For 11 crystals of two elements, the mean nearest-neighbour distance, density and minimum direct gap listed here were obtained from calculations with rev-vdW-DF2, carried out in CP2K.

| crystal | mean nearest-neighbour distance (Å) | density (g/cm³) | minimum direct gap (eV) |
|---|---|---|---|
| CO2 (P6_422) | 1.4057 | 2.939 | 6.1 |
| SiO2 (rutile) | 1.7765 | 4.157 | 5.0 |
| OsO4 (C2/c) | 1.7127 | 5.293 | 3.4 |
| SnCl4 (P2/c) | 2.4364 | 3.186 | 1.9 |
| Ge3N4 (P6_3/m) | 1.8578 | 5.074 | 1.8 |
| HgI (I4/mmm) | 2.7588 | 7.505 | 1.6 |
| GeS (Pnma) | 2.4870 | 4.077 | 1.3 |
| ScN (P6_3/mmc) | 2.1428 | 3.657 | 1.1 |
| HgTe (P3_221) | 2.7982 | 8.476 | 0.6 |
| InP (zinc blende) | 2.5779 | 4.589 | 0.3 |
| P2Se5 (Fdd2) | 2.2102 | 3.861 | 0.3 |

Of the crystals in the table, HgTe has the largest mean nearest-neighbour distance, at 2.7982 Å, and CO2 the smallest, at 1.4057 Å. The mean nearest-neighbour distance generally decreases as the minimum direct gap increases. Where the minimum direct gap is larger, the mean nearest-neighbour distance is for the most part smaller. Compare HgI and P2Se5: the minimum direct gap is larger for HgI (1.6 eV against 0.3 eV), whereas the mean nearest-neighbour distance of HgI is larger (2.7588 Å against 2.2102 Å). This does not follow the tendency.